This table gives net spin moment per atom and formation energy for 17 crystals of space group P6/mmm. The values are not measured. They were calculated with PBEsol, using VASP 6.6.1. Only the mean atomic mass does not come from the calculations. It is computed from the formula.

| crystal | mean atomic mass (u) | net moment per atom (μB) | formation energy (eV/atom) |
|---|---|---|---|
| CeYIr6B4 | 118.8 | 0.00 | −0.683 |
| NdIr3B2 | 123.8 | 0.56 | −0.662 |
| YCo4B | 55.9 | 0.58 | −0.325 |
| YNi5 | 63.7 | 0.23 | −0.325 |
| ScNi5 | 56.4 | 0.21 | −0.286 |
| YNi3Rh2 | 78.5 | 0.13 | −0.273 |
| LaNi5 | 72.1 | 0.21 | −0.271 |
| FePdSn2 | 99.9 | 0.50 | −0.229 |
| HfMn6Ga6 | 71.3 | 0.59 | −0.209 |
| HfMn6Sn6 | 93.9 | 0.98 | −0.119 |
| CaNi5 | 55.6 | 0.35 | −0.087 |
| YFe5 | 61.4 | 1.48 | −0.049 |
| Mn3Ge2Pb | 86.2 | 0.95 | −0.021 |
| Fe3Ge2Pb | 86.7 | 0.59 | −0.014 |
| KMg9Co2 | 31.3 | 0.01 | 0.140 |
| AgRu3Si2 | 77.9 | 0.32 | 0.142 |
| CoSi2 | 38.4 | 0.13 | 0.220 |

Knowing the net spin moment per atom of a crystal in this table does not tell us much about its mean atomic mass. The largest net spin moment per atom in the table belongs to YFe5 (1.48 μB), and the smallest to CeYIr6B4 (0.00 μB).